With PBE in CP2K, the band gap and effective hole mass were calculated for 11 crystals of space group I4mm that contain oxygen, and the table collects the results. The crystal structures had been relaxed beforehand with PBEsol. Unlike the other columns, the mean atomic mass is fixed by the formula alone.

```
crystal	band gap (eV)	hole mass (mₑ)	mean atomic mass (u)
LaScZnO4	0.44	0.7	45
LaScCdO4	0.84	1.1	51
ZrTiSn2O6	1.49	0.5	47
ZrTiGe2O6	1.58	0.7	38
ZrHfTi2Pb4O12	1.73	0.5	69
SrTi2PbO6	1.87	0.9	49
LaScPbO4	2.09	0.9	65
Zr3HfPb4O12	2.17	0.5	74
ZrHfPb2O6	2.18	0.5	78
ZrHf3Pb4O12	2.21	0.5	82
ZrSnPb2O6	2.30	0.6	72
```

As a tendency, crystals whose mean atomic mass is higher also have a larger band gap. A counterexample is LaScCdO4, whose mean atomic mass of 51 u is higher than the 38 u of ZrTiGe2O6, while its band gap, 0.84 eV, is smaller than the 1.58 eV found for ZrTiGe2O6. The comparison of ZrHfPb2O6 with ZrSnPb2O6 runs counter to the tendency as well: a higher mean atomic mass, 78 u as opposed to 72 u, goes with a band gap that is smaller, 2.18 eV as opposed to 2.30 eV. Among the crystals, 7 contain lead. Their mean band gap is 2.08 eV, that of the others 1.09 eV.